The table below lists the density and volume per atom of 9 crystals that contain silicon, calculated with PET-MAD-S 1.6 in UPET. Unlike the other columns, the mean atomic mass comes from the formula alone and not from the calculations.

| crystal | mean atomic mass (u) | density (g/cm³) | volume per atom (Å³) |
|---|---|---|---|
| Si3GeSn2P8 (Pm) | 45.86 | 3.35 | 22.73 |
| Si4Ge3C (Pm) | 42.78 | 3.85 | 18.43 |
| Si4Ge3C (Cm) | 42.78 | 3.92 | 18.14 |
| Si3Ge5 (Amm2) | 55.93 | 4.04 | 22.98 |
| Ba2MgInSiGe (Cm) | 85.75 | 4.61 | 30.90 |
| HfNb3Si4 (Pmmm) | 71.19 | 7.29 | 16.23 |
| ZrTaSiGe (Pmmm) | 93.22 | 8.89 | 17.41 |
| TaW3Si6Ge2 (Cm) | 87.19 | 10.34 | 14.00 |
| TaWSi (P3m1) | 130.96 | 13.28 | 16.38 |

The largest volume per atom in the set belongs to Ba2MgInSiGe (30.90 Å³), and the smallest belongs to TaW3Si6Ge2 (14.00 Å³). There is a broad tendency for the volume per atom to move opposite to the density, so that a higher density mostly comes with a smaller volume per atom. Among the crystals that break the pattern are Ba2MgInSiGe and Si4Ge3C (Pm), where a higher density for Ba2MgInSiGe (4.61 g/cm³ against 3.85 g/cm³) goes with a larger volume per atom (30.90 Å³ against 18.43 Å³). Ba2MgInSiGe is denser than Si4Ge3C (Pm) despite its larger volume per atom, and the reason is the average mass of its atoms: 85.75 u against 42.78 u. Separating out the 3 crystals that contain tantalum gives a mean volume per atom of 15.93 Å³ for that group and 21.57 Å³ for the remainder.